Listed below are 10 crystals of space group Amm2 that contain oxygen with their formation energy and band gap, as obtained from PBEsol calculations in GPAW.

```
crystal        formation energy (eV/atom)  band gap (eV)
Sr2ZrHfO6                          -3.358            3.6
Hf3TiO8                            -3.360            2.7
BaTiO3                             -3.186            2.1
K2TaNbO6                           -2.666            1.8
Sc3BiS2O4                          -2.465            1.6
TaV3O8                             -2.369            0.0
Sr3LaTaAl3O12                      -3.060            0.0
WMoO5                              -2.056            0.0
TiNbPb2O6                          -2.221            0.0
IrWO5                              -1.442            0.0
```

A tendency is seen for the formation energy to be lower where the band gap is larger. Against this tendency, the formation energy of Sc3BiS2O4 (-2.465 eV/atom) is higher than that of Sr3LaTaAl3O12 (-3.060 eV/atom), even though the band gap of Sc3BiS2O4 (1.6 eV) is larger than that of Sr3LaTaAl3O12 (0.0 eV). Of all entries, IrWO5 has the highest formation energy, at -1.442 eV/atom, and Hf3TiO8 the lowest, at -3.360 eV/atom.